### Change in volume per atom, distance to the site's neighbours, substitution energy and density of states near the Fermi level of aluminium-doped crystals

Listed below are 12 aluminium-doped crystals together with their change in volume per atom, distance to the site's neighbours, substitution energy and density of states near the Fermi level. All values were obtained from PBEsol calculations performed in VASP 6.6.1.

```
crystal   crystal structure                      defect  change in volume (%)  mean distance to neighbours (Å)  substitution energy (eV)  DOS within 0.4 eV of the Fermi level (states/eV per atom)
CaHg              CsCl type  Al-doped, cell of 32 atoms                  -0.1                           3.2344                     0.898                                                        0.6
ZrCuSi2              P4/nmm  Al-doped, cell of 32 atoms                   0.5                           2.7492                     0.607                                                        0.4
TaSiAs               P4/nmm  Al-doped, cell of 24 atoms                   0.7                           2.5827                     0.573                                                        0.2
RuSi              CsCl type  Al-doped, cell of 32 atoms                   0.1                           2.5553                    -0.425                                                        0.1
Ni3Sn              P6_3/mmc  Al-doped, cell of 24 atoms                  -1.9                           2.5549                    -0.711                                                        0.8
SiSn                   P3m1  Al-doped, cell of 24 atoms                   0.7                           2.5164                    -0.294                                                        0.1
Co                      fcc  Al-doped, cell of 27 atoms                   0.6                           2.4994                    -1.036                                                        1.1
GeSn               wurtzite  Al-doped, cell of 36 atoms                  -1.2                           2.4986                     0.040                                                        0.1
Cr2CuSe4             spinel  Al-doped, cell of 28 atoms                   2.2                           2.3988                    -1.018                                                        0.3
CuS                P4_2/mmc  Al-doped, cell of 32 atoms                   0.9                           2.3180                    -0.923                                                        0.4
IrO2               P4_2/mnm  Al-doped, cell of 24 atoms                  -1.8                           1.9158                    -5.563                                                        0.4
RuO2               P4_2/mnm  Al-doped, cell of 24 atoms                  -1.5                           1.9023                    -4.312                                                        0.7
```

Across the table, the distance to the site's neighbours mostly rises with the substitution energy, though not in every case. Al-doped GeSn and Al-doped Ni3Sn run against the tendency: with a substitution energy of 0.040 eV against -0.711 eV, Al-doped GeSn has the higher substitution energy, whereas its distance to the site's neighbours, 2.4986 Å against 2.5549 Å, is smaller. The distance to the site's neighbours ranges from 1.9023 Å for Al-doped RuO2 to 3.2344 Å for Al-doped CaHg. Defect energies are given for neutral defects, with atoms exchanged with the pure elements.